The density and volume per atom of crystals that contain rhodium

I computed the density and volume per atom for 14 crystals that contain rhodium with LDA, using VASP, and collect the results in the following table. A note on the mass column. No calculation is needed for it. It comes from the chemical formula alone.

| crystal | density (g/cm³) | mean atomic mass (u) | volume per atom (Å³) |
|---|---|---|---|
| RhBi (NiAs type) | 12.82 | 155.94 | 20.20 |
| RhPb (P6/mmm) | 12.80 | 155.06 | 20.11 |
| LaRhGe3 (I4mm) | 8.04 | 91.94 | 18.99 |
| YRh2 (cubic Laves) | 9.71 | 98.24 | 16.80 |
| YbRh2 (cubic Laves) | 12.70 | 126.29 | 16.51 |
| InRh (CsCl type) | 11.40 | 108.86 | 15.85 |
| ZrRh3 (Cu3Au type) | 11.37 | 99.99 | 14.60 |
| TiRh (CsCl type) | 8.85 | 75.39 | 14.15 |
| MgRh (CsCl type) | 7.48 | 63.61 | 14.12 |
| RhMo (WC type) | 11.71 | 99.43 | 14.10 |
| TiRh (P4/mmm) | 8.88 | 75.39 | 14.09 |
| RhTc (WC type) | 12.37 | 99.95 | 13.42 |
| RhSi (Pnma) | 8.18 | 65.50 | 13.29 |
| Be3Rh (I4/mmm) | 5.90 | 32.49 | 9.14 |

Start with the extremes. RhBi has the highest density in the table, at 12.82 g/cm³. Be3Rh has the lowest, at 5.90 g/cm³. The mean atomic mass and the density tend to rise together in this table. A crystal with a higher mean atomic mass will most often have a higher density. A few may break the pattern.

The trend does not hold for every pair. Compare InRh with RhTc. The mean atomic mass of InRh is 108.86 u, that of RhTc is 99.95 u. But the density of InRh is lower, at 11.40 g/cm³ against 12.37 g/cm³. The atoms of InRh are heavier than those of RhTc. Still, InRh has the lower density. This is fully explained by volume. The volume per atom is 15.85 Å³ for InRh and 13.42 Å³ for RhTc. ZrRh3 and RhMo likewise go against the tendency. With 99.99 u, ZrRh3 has a higher mean atomic mass than RhMo, which has 99.43 u. But the density of ZrRh3 is lower: 11.37 g/cm³, compared with 11.71 g/cm³ for RhMo.